Using VASP with r2SCAN, we calculated the formation energy, maximum zone-centre phonon frequency without LO shift and density for 16 crystals that contain titanium. The table shows what came out.

| crystal | structure | formation energy (eV/atom) | max. phonon at Γ, no LO shift (cm⁻¹) | density (g/cm³) |
|---|---|---|---|---|
| TiNi | CsCl type | −0.34 | 211.67 | 6.628 |
| TiGe | P6_3/mmc | −0.23 | 325.52 | 4.678 |
| TiS2 | Fd-3m | −1.50 | 386.27 | 3.151 |
| TiPbSO2 | P4/mmm | −1.95 | 392.96 | 6.911 |
| TiSi | Pnma | −0.80 | 464.94 | 4.274 |
| BaTiO3 | Amm2 | −3.40 | 529.95 | 5.892 |
| ZrTiN2 | P4/mmm | −1.91 | 564.86 | 6.334 |
| TiTaC | P3m1 | −0.72 | 625.81 | 9.926 |
| Hf2TiO6 | Immm | −3.57 | 690.38 | 9.073 |
| ScTiO3 | cubic perovskite | −2.99 | 716.23 | 4.206 |
| Ba2TiPbO6 | Fm-3m | −2.70 | 734.60 | 7.327 |
| Ti2N2O | I4/mmm | −2.21 | 782.32 | 3.280 |
| Ba2HfTiO6 | Fm-3m | −3.60 | 790.64 | 7.311 |
| Ca2TiSnO6 | Pmm2 | −2.90 | 803.86 | 4.547 |
| TiO2 | Pbcn | −3.36 | 817.40 | 4.307 |
| TiGeO4 | Cmmm | −2.59 | 826.31 | 5.126 |

The maximum zone-centre phonon frequency without LO shift and the formation energy mostly move in opposite directions here. The tendency does not hold everywhere. Compare Ti2N2O and BaTiO3: the maximum zone-centre phonon frequency without LO shift is 782.32 cm⁻¹ for Ti2N2O and 529.95 cm⁻¹ for BaTiO3, while the formation energy is −2.21 eV/atom for Ti2N2O and −3.40 eV/atom for BaTiO3, so the formation energy of Ti2N2O is higher. The mean maximum zone-centre phonon frequency without LO shift is 708.47 cm⁻¹ for the 10 crystals that contain oxygen and 429.84 cm⁻¹ for those that do not. It is worth keeping in mind that such calculations cannot tell us whether each of these crystals can be made, and a few exist only on paper.